## Elastic constant C11, elastic constant C13 and density of crystals that contain cerium: calculated values

The elastic constant C11, elastic constant C13 and density of 9 crystals that contain cerium have been calculated with PBEsol, using the unnamed code. The results are collected in the following table.

```
crystal             C11 (GPa)  C13 (GPa)  density (g/cm³)
CeYCo6B4 (P6/mmm)      407.64        175            8.171
Ce2YO3 (P-3m1)         277.32        125            8.024
Ce2GdO3 (P-3m1)        272.45        120            9.200
LaCe2O3 (P-3m1)        259.44        114            8.403
Ce3ZrO8 (P4/mmm)       317.07        113            7.071
CeGaNi2As (I4mm)       197.01        106            8.326
Ce2ZrS6 (P-3m1)        136.41         80            4.842
CeNiAs (P6_3/mmc)      205.60         67            8.180
Ce2BeAs2Te (P-6m2)      58.06         37            5.100
```

Where the elastic constant C13 is higher, the elastic constant C11 is mostly higher too. One exception is given by Ce2GdO3, whose elastic constant C13 (120 GPa) is higher than that of Ce3ZrO8 (113 GPa) while its elastic constant C11 (272.45 GPa) is lower than that of Ce3ZrO8 (317.07 GPa).